For 6 crystals that contain gold, I give the Fermi velocity and density of states near the Fermi level below. These are calculated values, obtained with PBE+D3(BJ) as implemented in CP2K 2026.2. The geometries come from an earlier relaxation with PBEsol. Unlike the other columns, the mean atomic mass follows from the formula alone.

\begin{tabular}{lrrrr}
\hline
crystal & structure & mean atomic mass (u) & mean Fermi velocity (×10⁵ m/s) & DOS within 0.2 eV of the Fermi level (states/eV per atom) \\
\hline
AgAu & Pmmn & 152 & 10.7 & 0.296 \\
LiGaAu & half-Heusler & 91 & 8.8 & 0.427 \\
MgAu & CsCl type & 111 & 13.4 & 0.281 \\
Mg2CdAu & Heusler & 89 & 13.2 & 0.268 \\
InAuSeS & R3m & 106 & 5.6 & 0.456 \\
In2Au & antifluorite & 142 & 11.5 & 0.342 \\
\hline
\end{tabular}

The density of states near the Fermi level and the Fermi velocity tend to move in opposite directions in this table. I note an exception in MgAu and Mg2CdAu. The density of states near the Fermi level is 0.281 states/eV per atom for MgAu and 0.268 states/eV per atom for Mg2CdAu, and the Fermi velocity is 13.4 ×10⁵ m/s and 13.2 ×10⁵ m/s, so the Fermi velocity of MgAu is higher. For Fermi velocity, the range runs from 5.6 ×10⁵ m/s for InAuSeS up to 13.4 ×10⁵ m/s for MgAu.